Crystals of space group Pmmm that contain silicon and their calculated lattice parameter a, density of states near the Fermi level and formation energy

For 10 crystals of space group Pmmm that contain silicon, the lattice parameter a, density of states near the Fermi level and formation energy were obtained from LDA calculations in SIESTA and are collected in the following table. The mean atomic mass is included for reference and is derived from the chemical formula rather than from the calculations.

```
crystal     mean atomic mass (u)  a (Å)  DOS within 0.2 eV of the Fermi level (states/eV per atom)  formation energy (eV/atom)
Ag3Pt3Si2                    121  3.874                                                       0.52                       -0.13
Ta2SiGe                      116  3.483                                                       0.43                       -0.18
Zn3Pt3Si2                    105  3.883                                                       0.28                       -0.40
Pd3Pt3Si2                    120  3.818                                                       0.31                       -0.47
Ti3MoSi4                      44  3.464                                                       0.59                       -0.52
Ti3TaSi4                      55  3.526                                                       0.56                       -0.55
Ti3VSi4                       38  3.473                                                       0.62                       -0.57
ZrTi2PdSi4                    51  3.766                                                       0.63                       -0.57
Ti3NbSi4                      44  3.527                                                       0.57                       -0.58
Zr2SiGe                       71  3.796                                                       0.43                       -0.67
```

A tendency for the lattice parameter a to be larger in crystals whose mean atomic mass is higher can be seen in the table. This tendency does not hold for Ta2SiGe and ZrTi2PdSi4. Although Ta2SiGe has the higher mean atomic mass of the two (116 u against 51 u), its lattice parameter a, 3.483 Å, is smaller than that of ZrTi2PdSi4, 3.766 Å. The smallest lattice parameter a is obtained for Ti3MoSi4, with 3.464 Å, and the largest for Zn3Pt3Si2, with 3.883 Å.